Calculated density of states near the Fermi level and mean nearest-neighbour distance of crystals of space group P6/mmm

SCAN calculations in VASP 6.6.1 give the density of states near the Fermi level and mean nearest-neighbour distance of the 12 crystals of space group P6/mmm listed here. The mean atomic mass follows directly from each formula.

| crystal | mean atomic mass (u) | DOS within 0.2 eV of the Fermi level (states/eV per atom) | mean nearest-neighbour distance (Å) |
|---|---|---|---|
| TiB2 | 23.2 | 0.1 | 1.954 |
| ZrB2 | 37.6 | 0.1 | 2.065 |
| MoB2 | 39.2 | 0.5 | 1.960 |
| HfB2 | 66.7 | 0.1 | 2.034 |
| CdCu5 | 71.7 | 0.3 | 2.478 |
| TaP2 | 81.0 | 0.6 | 2.536 |
| Nb | 92.9 | 0.9 | 2.658 |
| LaPd5 | 111.8 | 0.8 | 2.746 |
| In | 114.8 | 0.5 | 3.044 |
| SnSb | 120.2 | 0.5 | 3.073 |
| SrGa2Pt3 | 135.4 | 0.3 | 2.658 |
| SrGa2Au3 | 136.3 | 0.4 | 2.746 |

Mean nearest-neighbour distance and mean atomic mass tend to rise together, with a larger mean nearest-neighbour distance mostly paired with a higher mean atomic mass. One exception is LaPd5. Its mean nearest-neighbour distance is larger than that of SrGa2Pt3, 2.746 Å against 2.658 Å, but its mean atomic mass is lower, 111.8 u against 135.4 u. The largest mean nearest-neighbour distance in the table belongs to SnSb, 3.073 Å, the smallest to TiB2, 1.954 Å. In the series TiB2 1.954 Å, ZrB2 2.065 Å, HfB2 2.034 Å, one element moves down its group, but the mean nearest-neighbour distance does not change in one direction throughout.